## Calculated elastic constant C44, maximum zone-centre phonon frequency without LO shift and elastic constant C12 of crystals of space group Pm-3m that contain carbon

We calculated the elastic constant C44, maximum zone-centre phonon frequency without LO shift and elastic constant C12 of 8 crystals of space group Pm-3m that contain carbon using PBEsol as implemented in the unnamed code. The table below collects the values.

| crystal | C44 (GPa) | max. phonon at Γ, no LO shift (cm⁻¹) | C12 (GPa) |
|---|---|---|---|
| Cr4C3N | 94.7 | 611.94 | 128.55 |
| HfV3C4 | 178.4 | 807.74 | 126.60 |
| TaV3C4 | 193.1 | 762.41 | 128.42 |
| ZrV3C4 | 172.9 | 803.54 | 128.77 |
| Ta3AlC | 12.7 | 713.82 | 202.97 |
| Ti4C3N | 195.1 | 606.07 | 125.45 |
| HfTa3CN3 | 122.0 | 589.42 | 147.47 |
| Ta3WC4 | 181.7 | 638.22 | 116.66 |

The elastic constant C44 and the elastic constant C12 tended to move in opposite directions in this table. The tendency did not hold for TaV3C4 and HfV3C4. Although TaV3C4 had the higher elastic constant C44, 193.1 GPa against 178.4 GPa, its elastic constant C12 was higher (128.42 GPa against 126.60 GPa). The highest elastic constant C12 belonged to Ta3AlC (202.97 GPa), the lowest to Ta3WC4 (116.66 GPa).